The table lists the maximum atomic spin moments of 6 crystals of space group Pm, which we calculate with RPBE in VASP. The structures come from a prior relaxation with PBE. Only the mean atomic mass derives from the formula itself, not from the calculations.

```
crystal      max. spin moment of an atom (μB)  mean atomic mass (u)
Mn3FeP4                                   1.6                    43
Mn2Rh2SbAs3                               1.8                    83
FeGe3Te2SeS                               3.3                    80
Mn2In3Rh2Sb                               3.3                    98
Mn2Rh2Pb3Sb                               3.6                   132
Mn2Rh2Bi3Sb                               3.7                   133
```

The maximum atomic spin moment ranges from 1.6 μB for Mn3FeP4 to 3.7 μB for Mn2Rh2Bi3Sb. The mean atomic mass mostly increases along with the maximum atomic spin moment: a larger maximum atomic spin moment usually comes with a higher mean atomic mass. The tendency does not hold for FeGe3Te2SeS and Mn2Rh2SbAs3. With a maximum atomic spin moment of 3.3 μB, FeGe3Te2SeS exceeds Mn2Rh2SbAs3 (1.8 μB) in this respect, but its mean atomic mass of 80 u is lower than that of Mn2Rh2SbAs3, which is 83 u.